**Computed electron affinity and band gap for a set of films that contain oxygen**

A table of 11 films that contain oxygen is given below, with the electron affinity and band gap of each. These quantities were computed with PBE, and SIESTA was used for the calculations.

| crystal | crystal structure | film | electron affinity (eV) | band gap (eV) |
|---|---|---|---|---|
| Sr2HfSnO6(100) | I4/m | 5.8 Å | 2.103 | 2.91 |
| WO3(100) | P4/ncc | 10.7 Å | 7.062 | 1.35 |
| HfTiO4(110) | I4_1/amd | 4.8 Å | 4.259 | 3.08 |
| Ba2LaTaO6(010) | C2/m | 12.1 Å | 1.805 | 2.72 |
| NbSi2BiO8(100) | I-4m2 | 10.3 Å | 4.741 | 1.81 |
| Sr2HfTiO6(100) | I4/m | 5.7 Å | 1.541 | 3.50 |
| GaInO3(0001) | R-3 | 19.1 Å | 4.523 | 1.55 |
| Al2O3(10-11) | R-3c | 4.0 Å | 3.688 | 3.38 |
| LaLu2YO6(11-20) | – | 8 Å, Y at the surface | 1.327 | 2.82 |
| NbVO5(100) | Pmn2_1 | 3.7 Å | 4.428 | 2.38 |
| BeO(11-20) | wurtzite | 10.8 Å | 1.341 | 6.45 |

- The electron affinity ranges from 1.327 eV for LaLu2YO6(11-20) to 7.062 eV for WO3(100).
- When the crystals are compared in pairs, the one with the larger electron affinity usually has the smaller band gap.
- An exception to this tendency is formed by HfTiO4(110) and Ba2LaTaO6(010). The electron affinity of HfTiO4(110) is larger (4.259 eV against 1.805 eV), yet its band gap (3.08 eV) is larger than that of Ba2LaTaO6(010) (2.72 eV).
- A further exception is found for Al2O3(10-11) and LaLu2YO6(11-20). The larger electron affinity is held by Al2O3(10-11) (3.688 eV against 1.327 eV), yet its band gap is larger: 3.38 eV compared with 2.82 eV for LaLu2YO6(11-20).
- Clearly different values of band gap are obtained for LaLu2YO6(11-20) (2.82 eV) and BeO(11-20) (6.45 eV), even though their electron affinity is nearly the same (1.327 eV and 1.341 eV).